For 11 crystals that contain niobium, the density of states near the Fermi level and Fermi velocity were calculated with LDA, using SIESTA, and the results are collected in the following table. All structures were first relaxed with r2SCAN, and the calculations were then performed on them. Unlike the other columns, the mean atomic mass is not calculated but taken from the formula.

| crystal | structure | DOS within 0.2 eV of the Fermi level (states/eV per atom) | mean Fermi velocity (×10⁵ m/s) | mean atomic mass (u) |
|---|---|---|---|---|
| TaNbCN | P3m1 | 0.400 | 4.553 | 74.97 |
| HfNbC2 | P-6m2 | 0.503 | 4.462 | 73.85 |
| TiNbB2 | Amm2 | 0.411 | 4.306 | 40.60 |
| ZrNbPt2 | Amm2 | 0.584 | 3.721 | 143.57 |
| NbWCN | P3m1 | 0.153 | 3.344 | 75.69 |
| HfNbN2 | Pmm2 | 0.543 | 3.343 | 74.85 |
| NbSiC2 | R3m | 0.470 | 3.313 | 36.25 |
| NbAlNi2 | Heusler | 0.643 | 3.194 | 59.32 |
| TiNbRu2 | Heusler | 1.083 | 3.025 | 85.73 |
| TiNbN2 | Pmm2 | 0.612 | 2.820 | 42.20 |
| ZrNbFe2 | Amm2 | 1.185 | 2.282 | 73.95 |

A tendency can be seen in the table: a higher density of states near the Fermi level mostly comes with a lower Fermi velocity. Not every pair follows this pattern. For HfNbC2 the density of states near the Fermi level is 0.503 states/eV per atom and for NbWCN it is 0.153 states/eV per atom, so HfNbC2 has the higher density of states near the Fermi level, yet the Fermi velocity of HfNbC2, 4.462 ×10⁵ m/s, is higher than the 3.344 ×10⁵ m/s of NbWCN.